Gap between filled and empty levels, change in volume per atom and distance to the site's neighbours of nickel-doped crystals that contain oxygen

The table lists gap between filled and empty levels, change in volume per atom and distance to the site's neighbours for 6 nickel-doped crystals that contain oxygen, calculated with PBEsol in GPAW 26.7.0.

| crystal | crystal structure | defect | gap between filled and empty levels (eV) | change in volume (%) | mean distance to neighbours (Å) |
|---|---|---|---|---|---|
| NaFeO2 | P4_12_12 | Ni-doped, cell of 32 atoms | 0.74 | −0.627 | 1.848 |
| BiFeO3 | R3c | Ni-doped, cell of 30 atoms | 0.00 | −1.513 | 2.023 |
| SrTiO3 | cubic perovskite | Ni-doped, cell of 40 atoms | 0.30 | −1.554 | 1.896 |
| Cu2O | Pn-3m | Ni-doped, cell of 24 atoms | 0.00 | −1.795 | 1.827 |
| AlBO3 | R-3c | Ni-doped, cell of 40 atoms | 0.00 | 0.286 | 1.961 |
| Ba2ZrHfO6 | P4/mmm | Ni-doped, cell of 40 atoms | 0.45 | −2.787 | 1.966 |

In this table, gap between filled and empty levels and change in volume per atom show no clear relation to each other.